Computed longitudinal speed of sound, transverse speed of sound and basal-plane product of resistivity and mean free path of selected crystals that contain gold

Calculated values of longitudinal speed of sound, transverse speed of sound and basal-plane product of resistivity and mean free path for 12 crystals that contain gold follow. Method: r2SCAN. Program: unnamed code.

| crystal | structure | longitudinal speed of sound (km/s) | transverse speed of sound (km/s) | basal-plane product of resistivity and mean free path (×10⁻¹⁶ Ω m²) |
|---|---|---|---|---|
| AuRu | WC type | 4.37 | 1.9 | 6.24 |
| Al2CuAu | P3m1 | 4.28 | 1.8 | 11.31 |
| AlGaAu | R-3m | 4.14 | 1.9 | 10.13 |
| AuPt | R-3m | 3.70 | 1.5 | 7.33 |
| AuPdSnSb | P3m1 | 3.65 | 1.7 | 10.66 |
| CuAuSn2 | P-3m1 | 3.64 | 1.8 | 9.19 |
| AgAu | P4/mmm | 3.39 | 1.4 | 8.68 |
| LiAuGe | P6_3/mmc | 3.32 | 1.5 | 13.32 |
| AgAuSn2 | P-3m1 | 3.20 | 1.5 | 9.98 |
| AuSn | NiAs type | 3.20 | 1.4 | 10.48 |
| InAg2Au | P-6m2 | 3.19 | 1.4 | 11.05 |
| Ag2AuSn | P-6m2 | 2.92 | 0.8 | 8.55 |

For LiAuGe the basal-plane product of resistivity and mean free path is 13.32 ×10⁻¹⁶ Ω m², the largest basal-plane product of resistivity and mean free path listed. For AuRu it is 6.24 ×10⁻¹⁶ Ω m², the smallest basal-plane product of resistivity and mean free path listed. In this set, the longitudinal speed of sound is no guide to the basal-plane product of resistivity and mean free path. For AuPt and AuPdSnSb the longitudinal speed of sound agrees closely (3.70 km/s, 3.65 km/s), while the basal-plane product of resistivity and mean free path differs clearly (7.33 ×10⁻¹⁶ Ω m², 10.66 ×10⁻¹⁶ Ω m²).